**Results for crystals that contain germanium: band gaps**

For 8 crystals that contain germanium, we calculated the band gaps with HSE06, using VASP. The results are collected in the table. For the structure relaxation, PBEsol was used, which is not the method behind the values shown here. The column with the mean atomic mass was not calculated in the simulations but taken from the formula of each crystal.

```
crystal                mean atomic mass (u)  band gap (eV)
Na2Ge2Se5 (Cmcm)                      65.12            2.7
ZrPdGe (half-Heusler)                 90.09            0.9
Si6GeSnO16 (C2/m)                     25.66            5.5
TlAgGe2O6 (R-3)                       55.35            2.0
Ti3GeO8 (P3m1)                        28.69            5.1
Ba3Al3SiGe2H3 (R3)                    55.78            1.1
SiGe2PbO8 (P3m1)                      42.38            3.0
OsGe (P2_13)                         131.43            1.0
```

With 5.5 eV, the band gap of Si6GeSnO16 is the largest in this table. The band gap of ZrPdGe, 0.9 eV, is the smallest. On the whole, the mean atomic mass falls as the band gap rises: where the band gap is larger, the mean atomic mass is mostly lower. One exception is Na2Ge2Se5, whose band gap of 2.7 eV is larger than the 2.0 eV of TlAgGe2O6, whilst its mean atomic mass, 65.12 u, is higher than 55.35 u.